The table below holds calculated values of Fermi velocity and density of states near the Fermi level for 7 crystals with the bcc structure. All of them come from PBE runs in FLEUR MaX-R8.1. Before these calculations, LDA relaxes the crystal structures.

```
crystal  mean Fermi velocity (×10⁵ m/s)  DOS within 0.2 eV of the Fermi level (states/eV per atom)
Ru                                  3.9                                                      1.861
Nb                                  5.8                                                      1.452
Ta                                  6.3                                                      1.275
Fe                                  4.4                                                      0.912
Mo                                  8.2                                                      0.610
W                                   8.3                                                      0.450
Cu                                 11.0                                                      0.299
```

The Fermi velocity ranges from 3.9 ×10⁵ m/s for Ru to 11.0 ×10⁵ m/s for Cu. The table shows a tendency for the Fermi velocity to decrease as the density of states near the Fermi level increases. Nb and Fe go against this tendency: Nb has the higher density of states near the Fermi level (1.452 states/eV per atom against 0.912 states/eV per atom), yet its Fermi velocity is higher (5.8 ×10⁵ m/s against 4.4 ×10⁵ m/s).